**Computed gap between filled and empty levels and distance to the site's neighbours for point defects in crystals that contain oxygen**

For 12 point defects in crystals that contain oxygen, the gap between filled and empty levels and distance to the site's neighbours were computed with PBEsol in the unnamed plane-wave code, and the results appear in the table.

\begin{tabular}{lrrrr}
\hline
crystal & crystal structure & defect & gap between filled and empty levels (eV) & mean distance to neighbours (Å) \\
\hline
PbTiO3 & P4mm & Ba-doped, cell of 30 atoms & 1.8 & 2.7511 \\
Y2O3 & P-3m1 & 5.56\% As & 0.2 & 2.6940 \\
GaInO3 & P6\_3/mmc & S-doped, cell of 30 atoms & 1.2 & 2.3854 \\
TiO2 & rutile & 12.5\% La & 0.0 & 2.3631 \\
NbGaO4 & C2/m & Pb-doped, cell of 36 atoms & 0.1 & 2.2682 \\
MgH2SeO5 & C2/c & In-doped, cell of 36 atoms & 0.0 & 2.2248 \\
Mg3ZnO4 & R-3m & H-doped, cell of 32 atoms & 0.0 & 2.1858 \\
ZnO & zinc blende & Cd-doped, cell of 32 atoms & 0.5 & 2.1628 \\
La2Si2O7 & P2\_1/m & 12.5\% Bi & 0.6 & 2.0888 \\
SiGeSn2O8 & Imm2 & Al-doped, cell of 48 atoms & 0.0 & 1.9214 \\
SnO2 & Pbcn & 25\% Mn & 1.2 & 1.9124 \\
BaMg2P2O8 & R-3 & 12.5\% As & 4.8 & 1.7004 \\
\hline
\end{tabular}

The gaps between filled and empty levels did not follow the distances to the site's neighbours in any evident way.